This table shows the ionisation energy and electron affinity of 9 sheets that contain selenium. None of the values is measured: all were calculated in VASP 6.6.1 with revTPSS. The crystal structures were relaxed beforehand with PBEsol, a different method from the one used for these values.

\begin{tabular}{lrr}
\hline
crystal & ionisation energy (eV) & electron affinity (eV) \\
\hline
Ti2SeS3 & 6.271 & 5.908 \\
ScBiTeSe2 & 5.934 & 5.037 \\
BiSbTeSe2 & 5.625 & 4.660 \\
BiAsTeSe2 & 5.569 & 4.819 \\
As2Se3 & 5.253 & 3.698 \\
GeSnSe2 & 4.369 & 3.273 \\
Ge4Se3S & 4.286 & 3.262 \\
SnSe & 4.181 & 3.338 \\
Ge4Te2SeS & 4.133 & 3.256 \\
\hline
\end{tabular}

The electron affinity of Ti2SeS3, 5.908 eV, is the largest in the table, while that of Ge4Te2SeS, 3.256 eV, is the smallest. Crystals with a higher ionisation energy tend to have a larger electron affinity as well. We should not read too much into this tendency. For BiSbTeSe2 the ionisation energy is 5.625 eV and for BiAsTeSe2 it is 5.569 eV, so BiSbTeSe2 has the higher ionisation energy. Its electron affinity, however, is smaller, at 4.660 eV against 4.819 eV. The 3 crystals that contain germanium have a mean electron affinity of 3.264 eV, while the others average 4.577 eV.